Point defects in crystals that contain sulfur: maximum shift of a host atom, defect formation energy, outward shift of the neighbours and density of states near the Fermi level

This table covers 6 point defects in crystals that contain sulfur. For each, it gives the maximum shift of a host atom, defect formation energy, outward shift of the neighbours and density of states near the Fermi level. We calculated them with LDA in CP2K.

```
crystal    crystal structure                                                                  defect  max. shift of a host atom (Å)  defect formation energy (eV)  mean outward shift of neighbours (Å)  DOS within 0.4 eV of the Fermi level (states/eV per atom)
CdCu3S4                 P3m1                               S vacancy (site 4 of 4), cell of 31 atoms                           0.61                          1.47                                  0.57                                                      0.543
ZrMoS4                  Pmma                     S vacancy (next to 1 Mo and 2 Zr), cell of 23 atoms                           0.30                          2.53                                  0.11                                                      0.503
TiSnTe2S2               P3m1                                            Ti vacancy, cell of 23 atoms                           0.29                          4.14                                  0.03                                                      0.426
TiSeS                   P3m1                                            Ti vacancy, cell of 26 atoms                           0.11                          6.19                                  0.03                                                      0.345
Sn2Te2SeS               P3m1                              Te vacancy (site 2 of 2), cell of 23 atoms                           0.07                          0.50                                  0.02                                                      0.354
TiVS4                  P-3m1  Ti vacancy, −2.4% biaxial strain in the (0001) plane, cell of 23 atoms                           0.05                          7.09                                 −0.05                                                      0.616
```

The outward shift of the neighbours ranges from −0.05 Å for the Ti vacancy in TiVS4 to 0.57 Å for the S vacancy in CdCu3S4. The outward shift of the neighbours tends to follow the maximum shift of a host atom. When the maximum shift of a host atom is larger, the outward shift of the neighbours is mostly larger. We can split the table in two. The 3 crystals that contain titanium average 0.00 Å in outward shift of the neighbours. The others average 0.23 Å.

The defects are neutral. Their energies are for atoms exchanged with the pure elements.